**Computed mean nearest-neighbour distance, formation energy, density and effective electron mass for crystals of space group P4mm**

The table below gives mean nearest-neighbour distance, formation energy, density and effective electron mass for 7 crystals of space group P4mm. All values were obtained from PBEsol calculations carried out in GPAW 26.7.0.

<table>
<tr><th>crystal</th><th>mean nearest-neighbour distance (Å)</th><th>formation energy (eV/atom)</th><th>density (g/cm³)</th><th>electron mass (mₑ)</th></tr>
<tr><td>Rb2Mg2SbP</td><td>3.015</td><td>−0.589</td><td>3.5</td><td>0.169</td></tr>
<tr><td>K2Mg2SbP</td><td>2.977</td><td>−0.606</td><td>2.8</td><td>0.203</td></tr>
<tr><td>Na2Mg2SbP</td><td>2.801</td><td>−0.540</td><td>2.9</td><td>0.208</td></tr>
<tr><td>Rb2Li2SeS</td><td>2.832</td><td>−1.209</td><td>3.4</td><td>0.281</td></tr>
<tr><td>Cs2Mg2SbP</td><td>3.050</td><td>−0.609</td><td>4.1</td><td>0.348</td></tr>
<tr><td>Ca2HfSnO6</td><td>2.096</td><td>−2.754</td><td>5.8</td><td>0.418</td></tr>
<tr><td>TiGe2SnO6</td><td>1.971</td><td>−1.734</td><td>5.3</td><td>0.466</td></tr>
</table>

The largest effective electron mass in the table belongs to TiGe2SnO6 (0.466 mₑ), and the smallest to Rb2Mg2SbP (0.169 mₑ). In general, the formation energy is lower where the effective electron mass is larger, with some exceptions. Na2Mg2SbP runs against this trend. Its effective electron mass is larger than that of Rb2Mg2SbP (0.208 mₑ against 0.169 mₑ), yet its formation energy is higher (−0.540 eV/atom against −0.589 eV/atom). Averaged over the 4 crystals that contain phosphorus, the effective electron mass is 0.232 mₑ. For the remaining crystals, the average is 0.388 mₑ.